**Table of minimum direct gaps for crystals of three elements**

I ran PBEsol calculations in FLEUR for 10 crystals of three elements and collected their minimum direct gaps in the table below. Structural relaxation was done separately, with r2SCAN, before the calculations reported here. The mean atomic mass in the table is not a calculated result. It follows directly from the chemical formula.

| crystal | structure | mean atomic mass (u) | minimum direct gap (eV) |
|---|---|---|---|
| ScAlN2 | P4/mmm | 24.99 | 0.613 |
| KZnF3 | cubic perovskite | 32.29 | 5.550 |
| LuYO3 | P3m1 | 62.37 | 4.005 |
| Y2PF3 | Cmmm | 44.30 | 0.915 |
| HfGeO4 | P4/nbm | 52.52 | 4.020 |
| Sc3AlN4 | Pmmm | 27.23 | 0.228 |
| ZnSnP2 | P-4m2 | 61.51 | 0.493 |
| Li2TiN2 | P-3m1 | 17.95 | 1.471 |
| In6WO12 | R-3 | 56.04 | 2.084 |
| TiSnF6 | Fm-3m | 35.07 | 2.630 |

Mean atomic mass and minimum direct gap do not appear to be related in any obvious way here. The minimum direct gap ranges from 0.228 eV for Sc3AlN4 to 5.550 eV for KZnF3. I compared LuYO3 and ZnSnP2: the mean atomic mass is 62.37 u for LuYO3 and 61.51 u for ZnSnP2, nearly equal, while the minimum direct gap is 4.005 eV for LuYO3 and 0.493 eV for ZnSnP2. I split the table into the 3 crystals that contain nitrogen and the remainder. The mean minimum direct gap is 0.771 eV in the first group and 2.814 eV in the second.